### Crystals of three elements: refractive index, isotopically pure lattice thermal conductivity at 300 K and minimum optical phonon frequency

For 7 crystals of three elements, we calculated the refractive index, isotopically pure lattice thermal conductivity at 300 K and minimum optical phonon frequency with PBEsol in the unnamed code, and the results are gathered in the table below.

```
crystal  structure  long-wavelength refractive index  lattice thermal conductivity at 300 K, single isotopes (W/(m K))  min. optical phonon at Γ (cm⁻¹)
HfSn3O8       C222                             2.037                                                                15                               98
Zr3HfO8       C222                             2.099                                                                10                              114
TiSi3O8       C2/m                             2.141                                                                20                              124
Sr3SeS2      P-3m1                             2.245                                                                 7                               85
ScGa5N6       P3m1                             2.484                                                               100                               59
Al5InP6       C222                             2.952                                                                26                               86
Ga5AsP4       Imm2                             3.340                                                                44                               72
```

Among these crystals, Ga5AsP4 has the highest refractive index, at 3.340, and HfSn3O8 the lowest refractive index, at 2.037. There is a general tendency for the minimum optical phonon frequency to be lower in crystals whose refractive index is higher. An exception appears with TiSi3O8 and HfSn3O8. The minimum optical phonon frequency of TiSi3O8 is higher (124 cm⁻¹, against 98 cm⁻¹ for HfSn3O8), even though TiSi3O8 has the higher refractive index (2.141, against 2.037). Averaged over the 3 crystals that contain oxygen, the refractive index is 2.092, compared with 2.755 for the remaining crystals.